### Computed values of net spin moment per atom and bulk modulus, crystals of space group Fm-3m that contain tungsten

The table below lists 6 crystals of space group Fm-3m that contain tungsten with their net spin moment per atom and bulk modulus. All values were calculated with PBEsol in VASP.

```
crystal   net moment per atom (μB)  bulk modulus (GPa)
Fe3W                          1.34                 246
FeW3                          0.46                 288
Ba2FeWO6                      0.40                 153
Ba2CoWO6                      0.30                 149
Ba2NiWO6                      0.20                 148
Ca2NiWO6                      0.20                 169
```

On the whole, a larger net spin moment per atom tends to come with a higher bulk modulus. Ba2CoWO6 and Ca2NiWO6 go against this tendency. With a net spin moment per atom of 0.30 μB, Ba2CoWO6 is above Ca2NiWO6 (0.20 μB), while the bulk modulus of Ba2CoWO6, 149 GPa, is lower than that of Ca2NiWO6, 169 GPa. Among the entries, 3 crystals contain barium. Their bulk modulus averages 150 GPa, and that of the other crystals 234 GPa.